# Formation energy and density of crystals of space group P2_1/c

Using LDA in CP2K, we computed the formation energy and density of 9 crystals of space group P2_1/c. The table summarizes what came out.

```
crystal,formation energy (eV/atom),density (g/cm³)
ZrSe2,-1.319,6.209
TiO2,-3.416,4.775
InCuBr3,-0.774,5.833
ZrS2,-1.761,4.470
CdP4,-0.076,3.978
SiGeO4,-2.509,5.461
ZnCdSe4,-0.324,6.322
CaLa2TiO6,-3.601,5.867
ZrO2,-3.839,6.025
```

The density spans a range from 3.978 g/cm³ for CdP4 up to 6.322 g/cm³ for ZnCdSe4. The formation energy and the density of these crystals do not follow each other in any clear way. Do not expect a simple group trend in ZrO2 6.025 g/cm³, ZrS2 4.470 g/cm³, ZrSe2 6.209 g/cm³. The density does not move consistently in one direction as the element changes.